## Computed mean nearest-neighbour distance and density for crystals of space group P4_2/mnm that contain oxygen

For 18 crystals of space group P4_2/mnm that contain oxygen, we calculated the mean nearest-neighbour distance and density with SevenNet-0, using SevenNet, and the results are collected in the table below. Unlike the other columns, the mean atomic mass comes from the formula rather than from the calculations.

| crystal | mean nearest-neighbour distance (Å) | mean atomic mass (u) | density (g/cm³) |
|---|---|---|---|
| HfO2 | 2.097 | 70 | 9.16 |
| PbO2 | 2.203 | 80 | 8.96 |
| Ta2CoO6 | 2.006 | 57 | 8.09 |
| MgTa2O6 | 2.007 | 54 | 7.58 |
| HfNb2O6 | 2.044 | 51 | 6.80 |
| SnO2 | 2.092 | 50 | 6.62 |
| ZnSb2O6 | 2.020 | 45 | 6.33 |
| GeO2 | 1.900 | 35 | 5.94 |
| MoO2 | 2.026 | 43 | 5.81 |
| Li3AuO3 | 1.968 | 38 | 5.68 |
| NbO2 | 2.029 | 42 | 5.66 |
| ZrO2 | 2.130 | 41 | 5.11 |
| MgNb2O6 | 2.021 | 34 | 4.74 |
| SiO2 | 1.775 | 20 | 4.14 |
| TiO2 | 1.963 | 27 | 4.13 |
| Li3AgO3 | 1.964 | 25 | 3.78 |
| Li3CuO3 | 1.887 | 19 | 3.14 |
| Na3CuO3 | 2.032 | 26 | 3.12 |

The highest density in the table belongs to HfO2 (9.16 g/cm³), and the lowest belongs to Na3CuO3 (3.12 g/cm³). Crystals with a higher density tend to have a higher mean atomic mass as well.

An exception is GeO2: its density is higher than that of NbO2 (5.94 g/cm³ against 5.66 g/cm³), yet its mean atomic mass is lower (35 u against 42 u). The lower density of NbO2 compared with GeO2, despite its heavier atoms, follows from its volume per atom of 12.22 Å³, which exceeds the 9.75 Å³ of GeO2. In the series SiO2 4.14 g/cm³, GeO2 5.94 g/cm³, SnO2 6.62 g/cm³, PbO2 8.96 g/cm³, where one element is replaced by the next one down its group, the density rises at each step. Of the entries, 3 crystals contain lithium, and their mean density is 4.20 g/cm³, whereas the remaining crystals average 6.15 g/cm³.